Sheets that contain phosphorus: minimum direct gap, electron affinity and ionisation energy

For 9 sheets that contain phosphorus, minimum direct gap, electron affinity and ionisation energy as calculated with r2SCAN using VASP.

```json
[
  {"crystal": "B3P2N", "minimum direct gap (eV)": 1.179, "electron affinity (eV)": 3.336, "ionisation energy (eV)": 4.52},
  {"crystal": "Ga3P2N", "minimum direct gap (eV)": 1.680, "electron affinity (eV)": 3.387, "ionisation energy (eV)": 5.07},
  {"crystal": "BP", "minimum direct gap (eV)": 1.098, "electron affinity (eV)": 4.155, "ionisation energy (eV)": 5.25},
  {"crystal": "Sb2AsPSe8", "minimum direct gap (eV)": 0.755, "electron affinity (eV)": 4.730, "ionisation energy (eV)": 5.48},
  {"crystal": "Sb2AsPS8", "minimum direct gap (eV)": 1.447, "electron affinity (eV)": 4.607, "ionisation energy (eV)": 5.84},
  {"crystal": "PbPSe3", "minimum direct gap (eV)": 1.979, "electron affinity (eV)": 4.017, "ionisation energy (eV)": 5.93},
  {"crystal": "CdPSe3", "minimum direct gap (eV)": 1.779, "electron affinity (eV)": 4.726, "ionisation energy (eV)": 6.12},
  {"crystal": "PbPS3", "minimum direct gap (eV)": 2.632, "electron affinity (eV)": 3.861, "ionisation energy (eV)": 6.32},
  {"crystal": "SnPHO3", "minimum direct gap (eV)": 4.672, "electron affinity (eV)": 1.792, "ionisation energy (eV)": 6.40}
]
```

SnPHO3 tops the table in ionisation energy with 6.40 eV, and B3P2N comes last with 4.52 eV. Minimum direct gap and ionisation energy tend to rise together in this table. Against the trend, B3P2N has a larger minimum direct gap than Sb2AsPSe8, 1.179 eV against 0.755 eV, while its ionisation energy of 4.52 eV is lower than the 5.48 eV of Sb2AsPSe8.